### Calculated values: distance to the site's neighbours, maximum atomic spin moment and change in volume per atom of point defects in crystals that contain iron

This table gives calculated distance to the site's neighbours, maximum atomic spin moment and change in volume per atom for 7 point defects in crystals that contain iron. The calculations used PBEsol and were run in VASP.

```json
[
  {"crystal": "Fe2Ni2B3", "crystal structure": "C2/c", "defect": "8.33% P", "mean distance to neighbours (Å)": 2.24, "max. spin moment of an atom (μB)": 1.32, "change in volume (%)": 2.4},
  {"crystal": "Mn3Fe4", "crystal structure": "R-3m", "defect": "6.25% Co", "mean distance to neighbours (Å)": 2.41, "max. spin moment of an atom (μB)": 2.00, "change in volume (%)": 0.1},
  {"crystal": "Fe3CoNi2", "crystal structure": "P4/mmm", "defect": "12.5% Zn", "mean distance to neighbours (Å)": 2.51, "max. spin moment of an atom (μB)": 2.50, "change in volume (%)": 0.3},
  {"crystal": "Ba2NbFeO6", "crystal structure": "P4/mmm", "defect": "16.7% N", "mean distance to neighbours (Å)": 2.02, "max. spin moment of an atom (μB)": 2.83, "change in volume (%)": -2.3},
  {"crystal": "InFeCo2", "crystal structure": "Heusler", "defect": "Pt-doped, cell of 32 atoms", "mean distance to neighbours (Å)": 2.64, "max. spin moment of an atom (μB)": 2.85, "change in volume (%)": 1.8},
  {"crystal": "Sr3Fe2Cl2O5", "crystal structure": "I4/mmm", "defect": "25% Te", "mean distance to neighbours (Å)": 3.17, "max. spin moment of an atom (μB)": 3.04, "change in volume (%)": 5.9},
  {"crystal": "Na4FeO4", "crystal structure": "P-1", "defect": "12.5% Mg", "mean distance to neighbours (Å)": 2.09, "max. spin moment of an atom (μB)": 3.73, "change in volume (%)": -2.1}
]
```

- A larger change in volume per atom tends to go with a larger distance to the site's neighbours, although the relation is not strict.
- Against this tendency, the distance to the site's neighbours of Fe2Ni2B3 with 8.33% P is smaller than that of Fe3CoNi2 with 12.5% Zn, 2.24 Å as opposed to 2.51 Å, even though Fe2Ni2B3 with 8.33% P has the larger change in volume per atom of the two (2.4 % as opposed to 0.3 %).
- At 3.17 Å, Sr3Fe2Cl2O5 with 25% Te has the largest distance to the site's neighbours in the table, and Ba2NbFeO6 with 16.7% N, at 2.02 Å, has the smallest.